**Results for films that contain germanium: ionisation energy and band gap**

Below are calculated values of ionisation energy and band gap for 12 films that contain germanium. All calculations used HSE06@PBE in GPAW. Before these calculations, all structures had been relaxed with LDA.

| crystal | crystal structure | film | ionisation energy (eV) | band gap (eV) |
|---|---|---|---|---|
| GeSnS2(010) | Cm | 5.8 Å | 4.305 | 0.5 |
| Si2Ge3Sn(010) | Imm2 | 18.0 Å, H-capped | 4.426 | 1.1 |
| SiGe3(10-10) | P6_3mc | 13.6 Å, H-capped | 4.678 | 1.3 |
| SiGe4(100) | C2/m | 17.1 Å, H-capped | 4.731 | 1.3 |
| Ge5Te4S(010) | Cm | 6.1 Å | 4.827 | 0.7 |
| ZnGeN2(100) | Pna2_1 | 8.1 Å | 6.365 | 2.3 |
| SiGeSnN4(010) | P2_1/m | 6.2 Å | 6.685 | 1.8 |
| Ge2SiN4(010) | P2_1/m | 7.5 Å | 6.711 | 2.2 |
| Zn2GeS4(101) | I-42m | 9.3 Å | 6.964 | 3.8 |
| Cs2GeCl6(111) | Fm-3m | 5.7 Å | 7.524 | 3.8 |
| SiGeN2O(100) | P2_1 | 9.5 Å | 7.701 | 4.6 |
| GeO2(0001) | P3_221 | 7.5 Å | 9.555 | 4.8 |

The extremes of band gap are 4.8 eV for GeO2(0001) and 0.5 eV for GeSnS2(010). Sorting by ionisation energy shows a tendency: a higher ionisation energy is usually paired with a larger band gap. One exception is Ge5Te4S(010) against SiGe3(10-10): Ge5Te4S(010) has the higher ionisation energy (4.827 eV against 4.678 eV), yet its band gap is smaller (0.7 eV against 1.3 eV).